# Summary of surface energy and density of states near the Fermi level for films with (10-10) faces

This table holds calculated surface energy and density of states near the Fermi level for 7 films with (10-10) faces, obtained with PBE in GPAW 26.7.0.

```
crystal,crystal structure,film,surface energy (J/m²),DOS within 0.2 eV of the Fermi level (states/eV per atom)
AlNi(10-10),R-3m,3.9 Å,1.572,0.7
Ru(10-10),hcp,9.4 Å,2.958,1.3
FeNi(10-10),R-3m,4.4 Å,2.214,1.2
Hf(10-10),hcp,16.6 Å,1.872,1.1
ZrAlNi(10-10),P-62m,6.0 Å,2.114,0.9
TaAl(10-10),R-3m,6.7 Å,1.874,0.8
LiAg(10-10),NiAs type,10.2 Å,0.655,0.4
```

Where the density of states near the Fermi level was higher, the surface energy was usually higher too. A counterexample was Hf(10-10) compared with ZrAlNi(10-10). Its density of states near the Fermi level of 1.1 states/eV per atom exceeded the 0.9 states/eV per atom of ZrAlNi(10-10), but its surface energy of 1.872 J/m² was lower than the 2.114 J/m² of ZrAlNi(10-10).